Here we give the lattice parameter b, maximum zone-centre phonon frequency without LO shift and longitudinal speed of sound for 10 crystals of space group Imma that contain oxygen. These are calculated values, obtained with MACE-MPA-0 in MACE.

```json
[
  {"crystal": "LiTaTeO6", "b (Å)": 7.3262, "max. phonon at Γ, no LO shift (cm⁻¹)": 861.49, "longitudinal speed of sound (km/s)": 6.4},
  {"crystal": "MgTiPtO4", "b (Å)": 5.9148, "max. phonon at Γ, no LO shift (cm⁻¹)": 554.22, "longitudinal speed of sound (km/s)": 4.6},
  {"crystal": "Y2TaBiO7", "b (Å)": 7.6846, "max. phonon at Γ, no LO shift (cm⁻¹)": 954.79, "longitudinal speed of sound (km/s)": 6.0},
  {"crystal": "MgScGaO4", "b (Å)": 6.1892, "max. phonon at Γ, no LO shift (cm⁻¹)": 620.13, "longitudinal speed of sound (km/s)": 7.7},
  {"crystal": "ZnAlInO4", "b (Å)": 6.2065, "max. phonon at Γ, no LO shift (cm⁻¹)": 621.70, "longitudinal speed of sound (km/s)": 6.8},
  {"crystal": "Ta2ZnCdO7", "b (Å)": 7.4593, "max. phonon at Γ, no LO shift (cm⁻¹)": 927.89, "longitudinal speed of sound (km/s)": 5.9},
  {"crystal": "ScInCdO4", "b (Å)": 6.5608, "max. phonon at Γ, no LO shift (cm⁻¹)": 579.28, "longitudinal speed of sound (km/s)": 5.8},
  {"crystal": "LiPTeO6", "b (Å)": 7.0521, "max. phonon at Γ, no LO shift (cm⁻¹)": 914.32, "longitudinal speed of sound (km/s)": 8.0},
  {"crystal": "YAlO3", "b (Å)": 7.5153, "max. phonon at Γ, no LO shift (cm⁻¹)": 742.93, "longitudinal speed of sound (km/s)": 7.4},
  {"crystal": "CuAgO4", "b (Å)": 6.3624, "max. phonon at Γ, no LO shift (cm⁻¹)": 575.41, "longitudinal speed of sound (km/s)": 3.1}
]
```

At the two ends of the maximum zone-centre phonon frequency without LO shift range stand Y2TaBiO7, at the top with 954.79 cm⁻¹, and MgTiPtO4, at the bottom with 554.22 cm⁻¹. Crystals with a higher maximum zone-centre phonon frequency without LO shift tend to have a larger lattice parameter b as well, though not without exceptions. The rule does not hold for every pair. Although MgScGaO4 has the higher maximum zone-centre phonon frequency without LO shift (620.13 cm⁻¹, compared with 575.41 cm⁻¹ for CuAgO4), its lattice parameter b of 6.1892 Å is smaller than the 6.3624 Å of CuAgO4. The same kind of exception appears for ZnAlInO4 and ScInCdO4. With 621.70 cm⁻¹, ZnAlInO4 has a higher maximum zone-centre phonon frequency without LO shift than ScInCdO4, which has 579.28 cm⁻¹. Even so, the lattice parameter b of ZnAlInO4 (6.2065 Å) is smaller than that of ScInCdO4 (6.5608 Å).